Crystals of space group Pmn2_1 compared by density of states near the Fermi level and mean nearest-neighbour distance

We calculated the density of states near the Fermi level and mean nearest-neighbour distance of 13 crystals of space group Pmn2_1 with PBEsol, running the calculations in VASP. The table gathers the results. The mean atomic mass was not calculated in the usual sense. You can get it from the formula alone.

| crystal | mean atomic mass (u) | DOS within 0.2 eV of the Fermi level (states/eV per atom) | mean nearest-neighbour distance (Å) |
|---|---|---|---|
| PdPtSn2 | 134.7 | 0.249 | 2.6587 |
| AuPdGe2 | 112.2 | 0.402 | 2.5507 |
| NiPdSn2 | 100.6 | 0.277 | 2.5867 |
| PdIrSi2 | 88.7 | 0.176 | 2.3955 |
| Cu2AgSn | 88.4 | 0.286 | 2.7005 |
| ZrPtSi2 | 85.6 | 0.277 | 2.5725 |
| HfNiSiGe | 84.5 | 0.329 | 2.4348 |
| AlAuSeS | 83.7 | 0.193 | 2.4635 |
| FeSnAs | 83.2 | 0.718 | 2.3909 |
| SnGeSiC | 57.9 | 0.286 | 2.0792 |
| Ga2AsN | 57.1 | 0.049 | 2.0802 |
| CoAgSi2 | 55.7 | 0.387 | 2.3220 |
| ZrTiSi2 | 48.8 | 0.292 | 2.5248 |

A crystal with a higher mean atomic mass will, more often than not, also have a larger mean nearest-neighbour distance. FeSnAs and ZrTiSi2 run against this tendency. FeSnAs has the higher mean atomic mass of the two (83.2 u and 48.8 u), while its mean nearest-neighbour distance is smaller (2.3909 Å and 2.5248 Å). Start by finding the ends of the range. Cu2AgSn has the largest mean nearest-neighbour distance in the table, 2.7005 Å, and SnGeSiC has the smallest mean nearest-neighbour distance, 2.0792 Å.